For 7 crystals of space group I4/mmm, we calculated the mean nearest-neighbour distance and density of states near the Fermi level with WC, using SIESTA. The results are collected in the table that follows.

| crystal | mean nearest-neighbour distance (Å) | DOS within 0.2 eV of the Fermi level (states/eV per atom) |
|---|---|---|
| La | 3.574 | 2.00 |
| Cu5Br4F | 2.353 | 0.06 |
| Sc2BN3 | 1.690 | 0.04 |
| KNi2Se2 | 2.569 | 1.19 |
| InCd2SbO2 | 2.389 | 0.14 |
| LiAu3 | 2.803 | 0.22 |
| Hf2TaC3 | 2.249 | 0.22 |

The mean nearest-neighbour distance ranges from 1.690 Å for Sc2BN3 up to 3.574 Å for La. Crystals with a higher density of states near the Fermi level tend to have a larger mean nearest-neighbour distance as well. Compare Hf2TaC3 and InCd2SbO2: the density of states near the Fermi level is higher for Hf2TaC3 (0.22 states/eV per atom, against 0.14 states/eV per atom), while the mean nearest-neighbour distance is smaller (2.249 Å, against 2.389 Å).